### Longitudinal speed of sound and Young's modulus of crystals that contain hydrogen

Shown below are 12 crystals that contain hydrogen with their longitudinal speed of sound and Young's modulus. All values were calculated with PBEsol using VASP 6.6.1.

| crystal | structure | longitudinal speed of sound (km/s) | Young's modulus (GPa) |
|---|---|---|---|
| Sr2H2BrCl | P4mm | 4.15 | 57.4 |
| Zr3TiH8 | I4/mmm | 5.79 | 83.1 |
| NaMnH3 | cubic perovskite | 6.03 | 84.8 |
| Ca3Ga3Ge2SnH3 | R3 | 4.77 | 94.1 |
| BaSrHN | Cm | 3.75 | 57.7 |
| K2HCl | P4/mmm | 4.24 | 25.6 |
| Ca2AsH | P4/mmm | 5.47 | 80.7 |
| Na4H3F | Pm-3m | 5.78 | 53.9 |
| K4HI3 | Pm-3m | 2.75 | 16.5 |
| CdAgHCO3 | P-6m2 | 4.18 | 32.9 |
| SrScGeH | P-6m2 | 4.75 | 77.6 |
| Mg2H3F | Imma | 7.57 | 90.4 |

There is a tendency for a higher longitudinal speed of sound to go with a higher Young's modulus. The trend does not hold everywhere. Compared with Ca3Ga3Ge2SnH3, Zr3TiH8 has a higher longitudinal speed of sound (5.79 km/s against 4.77 km/s), but its Young's modulus is lower (83.1 GPa against 94.1 GPa). The same holds for K2HCl and BaSrHN: although K2HCl has a higher longitudinal speed of sound, 4.24 km/s compared with 3.75 km/s, its Young's modulus (25.6 GPa) is lower than that of BaSrHN (57.7 GPa). Of the crystals in the table, Mg2H3F has the highest longitudinal speed of sound at 7.57 km/s, and K4HI3 has the lowest, at 2.75 km/s.